**Change in volume per atom and distance to the site's neighbours of point defects in crystals that contain tantalum: calculated values**

Scope: 15 point defects in crystals that contain tantalum. Quantities: change in volume per atom and distance to the site's neighbours. Method: MACE-MPA-0, run in MACE 0.3.16.

```
crystal	crystal structure	defect	change in volume (%)	mean distance to neighbours (Å)
Ta3S5	P1	5% Cl	-0.167	2.55
TaNb4N5	Cm	20% O	0.347	2.27
Ta2Nb3N5	C2	20% As	12.761	2.46
Zr3Ta2C5	R-3m	20% N	-1.738	2.32
KTaO3	cubic perovskite	As-doped, cell of 40 atoms	8.375	2.42
TaNb5N6	R32	5% Bi	1.464	2.39
TaW2N3	Amm2	6.67% C, −1.5% biaxial strain in the (100) plane	-0.069	2.16
Ta3Nb2C5	R-3m	Zr-doped, cell of 40 atoms	0.584	2.30
Ta3N5	Cmcm	16.7% Sn	2.629	2.18
LaYTa2O8	C2	Nb-doped, cell of 48 atoms	0.188	1.92
BaSrTa2O6	P4/mmm	4.17% N	0.033	2.01
NaLiTa2O6	R3	Sn-doped, cell of 40 atoms	0.339	2.07
Ta3SbO10	Pm	W-doped, cell of 28 atoms	2.908	1.89
TaNbC2	P-3m1	25% Sb	2.377	2.24
TaNb2N3	P2_1/m	8.33% F	1.724	2.41
```

The distance to the site's neighbours ranges from 1.89 Å for W-doped Ta3SbO10 to 2.55 Å for Ta3S5 with 5% Cl. In this table, the change in volume per atom and the distance to the site's neighbours show no clear relation.